Here are 6 crystals of space group P4/mmm that contain copper with their density of states near the Fermi level, lattice parameter a and density. These values come from r2SCAN+SOC calculations run in the unnamed plane-wave code.

```
crystal	DOS within 0.2 eV of the Fermi level (states/eV per atom)	a (Å)	density (g/cm³)
CuMo	0.678	2.5721	9.8
Al2CuIr	0.252	2.9647	9.8
Ga2CuIr	0.346	3.0672	12.1
In2CuIr	0.507	3.3645	12.0
Y3Zn2Cu	0.757	3.5180	5.8
La2CuPd	0.854	3.6799	7.6
```

There is a general tendency for the density of states near the Fermi level to be higher when the lattice parameter a is larger, but it is a tendency, not a strict rule. Compare Ga2CuIr with CuMo. Although Ga2CuIr has the larger lattice parameter a, 3.0672 Å against 2.5721 Å, its density of states near the Fermi level of 0.346 states/eV per atom is lower than that of CuMo, 0.678 states/eV per atom. A clean example is Al2CuIr 2.9647 Å, Ga2CuIr 3.0672 Å, In2CuIr 3.3645 Å: one element runs down its group and the lattice parameter a increases steadily.